Calculations with PBEsol, performed in VASP, provide the change in volume per atom, density of states near the Fermi level and substitution energy of 10 tin-doped crystals, which are shown in the table.

```
crystal     crystal structure                      defect  change in volume (%)  DOS within 0.4 eV of the Fermi level (states/eV per atom)  substitution energy (eV)
TiMoN2                  P-6m2  Sn-doped, cell of 36 atoms                 2.676                                                      0.440                      5.65
AlMoB                    Cmcm  Sn-doped, cell of 30 atoms                 1.753                                                      0.253                      1.76
Ga3AsPN                  P3m1  Sn-doped, cell of 24 atoms                 1.788                                                      0.138                      1.43
Na2Mn2SbAs               P4mm  Sn-doped, cell of 24 atoms                 0.788                                                      0.639                      0.59
GaIn2Sb3                 P3m1  Sn-doped, cell of 24 atoms                 1.178                                                      0.138                      0.57
Al7Ga                    Cmmm  Sn-doped, cell of 32 atoms                 1.899                                                      0.388                      0.53
LiBi                   P4/mmm  Sn-doped, cell of 32 atoms                -0.708                                                      0.332                      0.14
InAg5                    Pmm2  Sn-doped, cell of 24 atoms                 0.607                                                      0.269                      0.13
MnCuSb                  I-4m2  Sn-doped, cell of 24 atoms                -0.381                                                      0.394                     -0.06
Zr5Pb3               P6_3/mcm  Sn-doped, cell of 32 atoms                -0.303                                                      0.706                     -0.83
```

Of all the entries, Sn-doped Zr5Pb3 shows the lowest substitution energy and Sn-doped TiMoN2 the highest, with values of -0.83 eV and 5.65 eV respectively. In general, the change in volume per atom is larger where the substitution energy is higher, with some exceptions.

The comparison of Sn-doped AlMoB with Sn-doped Al7Ga runs against this pattern. Although Sn-doped AlMoB has a higher substitution energy (1.76 eV versus 0.53 eV), its change in volume per atom of 1.753 % is smaller than that of Sn-doped Al7Ga (1.899 %). Sn-doped LiBi also departs from the tendency. Its substitution energy of 0.14 eV is higher than the -0.83 eV of Sn-doped Zr5Pb3, yet its change in volume per atom, -0.708 %, is smaller than that of Sn-doped Zr5Pb3, which is -0.303 %.